## Calculated maximum shift of a host atom and outward shift of the neighbours of iron vacancies

We calculated the maximum shift of a host atom and outward shift of the neighbours of 10 iron vacancies with PET-OMat-S, running UPET 0.3.1, and the values are set out in the table below.

```
crystal   crystal structure                                                                  defect  max. shift of a host atom (Å)  mean outward shift of neighbours (Å)
BiFeO3                  R3c                                            Fe vacancy, cell of 29 atoms                          0.491                                  0.28
Sr2FeO3                Immm                                            Fe vacancy, cell of 29 atoms                          0.280                                  0.25
MgFeF4                 Cmmm                                            Fe vacancy, cell of 23 atoms                          0.246                                  0.15
V2FePd               P4/mmm                                            Fe vacancy, cell of 31 atoms                          0.181                                  0.00
Fe3Co2Ni             P4/mmm                    Fe vacancy (next to 8 Co and 6 Fe), cell of 23 atoms                          0.067                                 −0.02
FeCoNi                 P3m1  Fe vacancy, +1.5% biaxial strain in the (0001) plane, cell of 26 atoms                          0.049                                 −0.03
Fe2Ni                I4/mmm                                            Fe vacancy, cell of 26 atoms                          0.117                                 −0.04
FeSi                  P2_13                                            Fe vacancy, cell of 31 atoms                          0.148                                 −0.04
Fe7Pt                 Im-3m                             Fe vacancy (next to 8 Fe), cell of 31 atoms                          0.056                                 −0.06
MnFe3                P4/mmm                    Fe vacancy (next to 4 Fe and 4 Mn), cell of 31 atoms                          0.082                                 −0.07
```

The largest outward shift of the neighbours in the table was that of the Fe vacancy in BiFeO3, 0.28 Å, and the smallest was that of the Fe vacancy in MnFe3, −0.07 Å. Where the maximum shift of a host atom was larger, the outward shift of the neighbours was mostly larger too.

An exception was found in the Fe vacancy in MnFe3 and the Fe vacancy in FeCoNi. Although the maximum shift of a host atom was larger for the Fe vacancy in MnFe3 (0.082 Å) than for the Fe vacancy in FeCoNi (0.049 Å), the outward shift of the neighbours of the Fe vacancy in MnFe3 was smaller: −0.07 Å against −0.03 Å. Similarly, the Fe vacancy in FeSi showed a larger maximum shift of a host atom than the Fe vacancy in Fe3Co2Ni (0.148 Å and 0.067 Å, respectively) and nevertheless an outward shift of the neighbours that was smaller (−0.04 Å and −0.02 Å).